## Comparing crystals of space group P3m1 that contain oxygen by volume per atom and band gap

Here are 7 crystals of space group P3m1 that contain oxygen, each with its volume per atom and band gap as calculated using PBEsol in GPAW.

```json
[
  {"crystal": "Ti3GeO8", "volume per atom (Å³)": 23.6, "band gap (eV)": 3.54},
  {"crystal": "HfSn3O8", "volume per atom (Å³)": 29.1, "band gap (eV)": 2.38},
  {"crystal": "Cd2SO", "volume per atom (Å³)": 20.0, "band gap (eV)": 0.00},
  {"crystal": "LaAgSeO", "volume per atom (Å³)": 22.9, "band gap (eV)": 0.00},
  {"crystal": "YCuTeO", "volume per atom (Å³)": 20.5, "band gap (eV)": 0.00},
  {"crystal": "YAgTeO", "volume per atom (Å³)": 22.3, "band gap (eV)": 0.00},
  {"crystal": "YAuTeO", "volume per atom (Å³)": 22.4, "band gap (eV)": 0.00}
]
```

HfSn3O8 has the largest volume per atom in the table, 29.1 Å³, and Cd2SO the smallest volume per atom, 20.0 Å³. On the whole, crystals with a larger band gap also have a larger volume per atom, though the rule is not strict. The comparison of Ti3GeO8 with HfSn3O8 goes against the trend. With 3.54 eV to 2.38 eV, Ti3GeO8 has the larger band gap, but with 23.6 Å³ to 29.1 Å³, its volume per atom is the smaller of the two. Moving one element down its group, the volume per atom rises at every step: YCuTeO 20.5 Å³, YAgTeO 22.3 Å³, YAuTeO 22.4 Å³.

Whether all of these crystals can be made is a question that calculations of this sort leave open. Some have never existed outside a computer.